This table covers 8 films with (001) faces. It gives their ionisation energy and band gap, calculated with PBEsol. The program was Quantum ESPRESSO.

| crystal | crystal structure | film | ionisation energy (eV) | band gap (eV) |
|---|---|---|---|---|
| HfO2(001) | Pbca | 10.1 Å | 7.243 | 3.3 |
| Zn3W3S4O8(001) | – | 7 Å, S at the surface | 6.823 | 1.9 |
| PbF2(001) | P4_12_12 | 10.0 Å | 6.287 | 3.8 |
| ZnO(001) | rock salt | 17.1 Å | 5.177 | 0.8 |
| Cu2S(001) | P4_32_12 | 5.2 Å | 4.684 | 1.1 |
| PbTe(001) | rock salt | 9.7 Å | 4.555 | 0.8 |
| KSbO2(001) | C2/c | 11.5 Å | 4.468 | 1.8 |
| BaS2(001) | Cmcm | 15.0 Å | 3.811 | 0.8 |

HfO2(001) has the highest ionisation energy in the table, 7.243 eV. BaS2(001) has the lowest ionisation energy, 3.811 eV. The ionisation energy and the band gap tend to rise together. A higher ionisation energy usually comes with a larger band gap. Compare ZnO(001) and KSbO2(001). The ionisation energy of ZnO(001) is higher: 5.177 eV against 4.468 eV. But its band gap is smaller: 0.8 eV against 1.8 eV. Crystals that contain oxygen: 4 entries, mean ionisation energy 5.928 eV. All others: mean ionisation energy 4.834 eV.